### Table of band gaps for crystals that contain tin

Calculations with GLLB-SC, performed in GPAW 26.7.0, provide the band gaps of the 14 crystals that contain tin tabulated below. All calculations used structures that had previously been relaxed with rev-vdW-DF2. The mean atomic mass is obtained from the formula of each compound and is therefore not an outcome of the calculations.

| crystal | structure | mean atomic mass (u) | band gap (eV) |
|---|---|---|---|
| PbSnS2 | C2/m | 97.5 | 0.2 |
| SnPb3O4 | I4mm | 100.5 | 2.0 |
| SnBi4Te7 | P-3m1 | 154.0 | 0.7 |
| ZnSnSe2 | R3m | 85.5 | 1.3 |
| HfSnSe2S2 | P3m1 | 86.5 | 1.3 |
| SnPb3Br8 | P-6m2 | 115.0 | 4.0 |
| Sn2Pb2Se3S | Pm | 115.1 | 1.4 |
| CdGeSn2O4 | Cm | 60.8 | 1.9 |
| CdSnO2 | P4mm | 65.8 | 1.5 |
| GeSnTeSe | P2_1/m | 99.5 | 0.8 |
| PtSnSe2S2 | P2/m | 89.3 | 0.4 |
| SnS | Cmcm | 75.4 | 0.7 |
| BaSn2PbF8 | C2/m | 61.2 | 6.4 |
| PtSnSe3S | C2/m | 97.1 | 0.6 |

The band gap ranges from 0.2 eV for PbSnS2 to 6.4 eV for BaSn2PbF8. Comparing the columns for mean atomic mass and band gap reveals no consistent trend. With a mean atomic mass of 60.8 u, CdGeSn2O4 is nearly matched by BaSn2PbF8 (61.2 u) in this respect, yet the band gap differs markedly, being 1.9 eV for CdGeSn2O4 and 6.4 eV for BaSn2PbF8.